We calculated the phonon-limited resistivity at 300 K and formation energy of 7 crystals that contain tantalum with r2SCAN, using the unnamed code. The results are collected in the table.

```
crystal,structure,resistivity from phonons at 300 K (μΩ cm),formation energy (eV/atom)
TaNi3,P6_3/mmc,33.74,-0.320
TaPd3,P6_3/mmc,24.59,-0.447
Ta3Nb,Fm-3m,15.83,0.008
TaNi,P4/nmm,15.53,-0.238
TaPt,P4/nmm,14.33,-0.679
TaPt,P4/mmm,9.97,-0.689
Ta3Ru,Fm-3m,9.33,-0.232
```

The highest phonon-limited resistivity at 300 K in the table belongs to TaNi3, at 33.74 μΩ cm. The lowest belongs to Ta3Ru, at 9.33 μΩ cm. In this table, the formation energy and the phonon-limited resistivity at 300 K show no clear relation.